**Fermi velocity and formation energy for a set of crystals that contain germanium**

The following 10 crystals that contain germanium are listed with their Fermi velocity and formation energy, as calculated with LAK in the program VASP. The mean atomic mass follows from the formula alone and does not come from the calculations.

| crystal | mean Fermi velocity (×10⁵ m/s) | formation energy (eV/atom) | mean atomic mass (u) |
|---|---|---|---|
| SiGe (I-4m2) | 13.7 | 0.6355 | 50.36 |
| Ta2SiGe (Pmmm) | 8.0 | -0.0542 | 115.65 |
| W2SiGe (Cmmm) | 7.0 | 0.4976 | 117.10 |
| IrRuSiGe (P4mm) | 5.5 | -0.2350 | 98.50 |
| NiRuSiGe (P4mm) | 5.0 | -0.1724 | 65.12 |
| ZrHfGe2 (P4/mmm) | 4.6 | -0.6191 | 103.74 |
| TaGe (zinc blende) | 4.3 | 1.0122 | 126.79 |
| CoPdSiGe (P4mm) | 3.6 | 0.0122 | 66.52 |
| CoPtSiGe (P4mm) | 3.3 | -0.0766 | 88.68 |
| HfSiGe2 (P-4m2) | 2.6 | 0.3963 | 87.96 |

The formation energy does not follow the mean atomic mass in any clear way for these crystals. Among these crystals, the formation energy is highest for TaGe and lowest for ZrHfGe2, at 1.0122 eV/atom and -0.6191 eV/atom respectively.